# Computed formation energy and volume per atom for crystals of space group Pm

Calculated with rVV10 in the unnamed code, the formation energy and volume per atom of 13 crystals of space group Pm are collected in the table below.

```
crystal      formation energy (eV/atom)  volume per atom (Å³)
ZrW2MoTe8                         -0.17                27.328
HgSnS2                            -0.36                23.618
CdSnTeSe                          -0.36                29.558
VMo3Te4S4                         -0.53                22.216
HfTiIr2Si4                        -0.39                15.176
ReMo3O12                          -1.99                12.707
HgSnTeSe                          -0.19                29.371
ZrWMo2Te8                         -0.22                27.285
Pt2Mo2Te7Se                       -0.19                26.763
CdSn5O6                           -1.26                18.371
MgGeSn2O4                         -1.63                17.535
ZnSnTeSe                          -0.34                30.134
Sn4Te3Se4S                        -0.17                30.361
```

Among these crystals, Sn4Te3Se4S has the largest volume per atom, at 30.361 Å³, while ReMo3O12 has the smallest, at 12.707 Å³. Crystals with a larger volume per atom mostly have a higher formation energy as well. With a volume per atom of 29.558 Å³, CdSnTeSe exceeds Pt2Mo2Te7Se (26.763 Å³) in this respect, yet the formation energy of CdSnTeSe, -0.36 eV/atom, is lower than that of Pt2Mo2Te7Se, -0.19 eV/atom. Averaged over the 8 crystals that contain tellurium, the volume per atom comes to 27.877 Å³. For the others the mean is 17.481 Å³. For ZnSnTeSe 30.134 Å³, CdSnTeSe 29.558 Å³, HgSnTeSe 29.371 Å³, which differ only in one element taken further down its group, the volume per atom goes down at each step.